Using Quantum ESPRESSO at the PBEsol level, we have calculated the shear modulus, band gap and elastic constant C11 of 13 crystals that contain sodium. The results are collected in the table below.

| crystal | shear modulus (GPa) | band gap (eV) | C11 (GPa) |
|---|---|---|---|
| NaMoO2 (R-3m) | 99.29 | 0.0 | 338 |
| NaAu2 (P6/mmm) | 24.35 | 0.0 | 135 |
| NaYF4 (R-3m) | 32.08 | 6.8 | 130 |
| NaScS2 (R-3m) | 36.41 | 1.6 | 122 |
| NaAlGe (half-Heusler) | 33.59 | 0.2 | 105 |
| Na2Mg2CS (P4mm) | 24.04 | 0.7 | 103 |
| NaZnAs (P4/nmm) | 23.50 | 0.4 | 101 |
| NaAg2 (cubic Laves) | 28.04 | 0.0 | 86 |
| NaNO3 (R-3c) | 13.68 | 3.1 | 62 |
| NaSrAs (half-Heusler) | 17.59 | 1.3 | 61 |
| NaSrSb (half-Heusler) | 14.39 | 1.6 | 47 |
| NaPbI3 (cubic perovskite) | 6.18 | 1.1 | 43 |
| BaNa2 (P6_3/mmc) | 5.96 | 0.0 | 17 |

- Values of the elastic constant C11 range from 17 GPa for BaNa2 to 338 GPa for NaMoO2.
- On the whole, the data show a positive tendency, with a higher elastic constant C11 mostly found alongside a higher shear modulus.
- NaAlGe and NaAu2 run counter to this tendency. The shear modulus of NaAlGe (33.59 GPa) exceeds that of NaAu2 (24.35 GPa), whereas the elastic constant C11 of NaAlGe (105 GPa) is lower than that of NaAu2 (135 GPa).